# Computed maximum zone-centre phonon frequency without LO shift, minimum optical phonon frequency and mean nearest-neighbour distance of crystals that contain silicon

For 8 crystals that contain silicon, the maximum zone-centre phonon frequency without LO shift, minimum optical phonon frequency and mean nearest-neighbour distance were calculated at the Vashishta level in LAMMPS 22 Jul 2025. The results are tabulated below.

| crystal | max. phonon at Γ, no LO shift (cm⁻¹) | min. optical phonon at Γ (cm⁻¹) | mean nearest-neighbour distance (Å) |
|---|---|---|---|
| SiC (P6_3mc) | 1047.1 | 185.05 | 1.88 |
| SiC (P3m1) | 1028.8 | 152.23 | 1.88 |
| SiC (wurtzite) | 1009.4 | 262.88 | 1.88 |
| SiO2 (P6_222) | 591.9 | -101.02 | 1.59 |
| SiO2 (P6_422) | 591.5 | -100.69 | 1.59 |
| SiO2 (P6_3/mmc) | 569.7 | -155.97 | 1.61 |
| SiO2 (C2/c) | 563.9 | 69.56 | 1.60 |
| SiO2 (Fd-3m) | 559.2 | -148.96 | 1.61 |

Of all entries, SiC (P6_3mc) had the highest maximum zone-centre phonon frequency without LO shift (1047.1 cm⁻¹) and SiO2 (Fd-3m) the lowest (559.2 cm⁻¹). In most cases, the crystals with the higher maximum zone-centre phonon frequency without LO shift also showed the higher minimum optical phonon frequency. Against the tendency, SiO2 (P6_222) shows a higher maximum zone-centre phonon frequency without LO shift than SiO2 (C2/c) (591.9 cm⁻¹ vs. 563.9 cm⁻¹), while its minimum optical phonon frequency is lower (-101.02 cm⁻¹ vs. 69.56 cm⁻¹). Similar maximum zone-centre phonon frequency without LO shift did not mean similar minimum optical phonon frequency here: SiO2 (C2/c) and SiO2 (Fd-3m) had 563.9 cm⁻¹ and 559.2 cm⁻¹, but 69.56 cm⁻¹ and -148.96 cm⁻¹. Averaged over the 3 crystals that contain carbon, the maximum zone-centre phonon frequency without LO shift was 1028.4 cm⁻¹. For the rest it was 575.2 cm⁻¹. For the phonon data in the table, a negative sign marked an imaginary frequency. A structure with such a mode was not stable in this form.